### Calculated densities of states near the Fermi level of crystals of three elements

For 17 crystals of three elements, the densities of states near the Fermi level were calculated with MS2 using VASP, and the values are given below. Prior to these calculations, all structures were relaxed with r2SCAN. The mean atomic mass in the table is not a result of the calculations but follows from the formula.

| crystal | structure | mean atomic mass (u) | DOS within 0.2 eV of the Fermi level (states/eV per atom) |
|---|---|---|---|
| TiAlO3 | R3c | 25 | 0.55 |
| TiMoSi4 | Amm2 | 43 | 0.51 |
| Ti3MoN2 | Imm2 | 45 | 0.68 |
| Ni4Si3Ge | Amm2 | 49 | 0.28 |
| CoPdO2 | R-3m | 49 | 0.11 |
| Zn3AsP | Cmme | 60 | 0.16 |
| HfMo3N4 | P2/m | 65 | 0.44 |
| NiPdGe | P4/nmm | 79 | 0.17 |
| Tl2MoCl6 | Fm-3m | 80 | 0.64 |
| K2TaBr6 | Fm-3m | 82 | 1.00 |
| TaVGe | I4/mmm | 102 | 0.76 |
| IrMoGe2 | P2_1 | 108 | 0.62 |
| LaAu2Si2 | I4/mmm | 118 | 0.27 |
| PdIrGe | P4/nmm | 124 | 0.64 |
| TaIr2Mo5 | P-4m2 | 131 | 1.07 |
| ReSnTe4 | P2/m | 136 | 0.51 |
| NiAu3Sn4 | P2/m | 141 | 0.36 |

The highest density of states near the Fermi level in the table is found for TaIr2Mo5 (1.07 states/eV per atom), the lowest for CoPdO2 (0.11 states/eV per atom). The mean atomic mass does not follow the density of states near the Fermi level in any clear way here. For the 3 entries that contain tantalum, the mean density of states near the Fermi level comes to 0.94 states/eV per atom. The other entries give a mean of 0.42 states/eV per atom.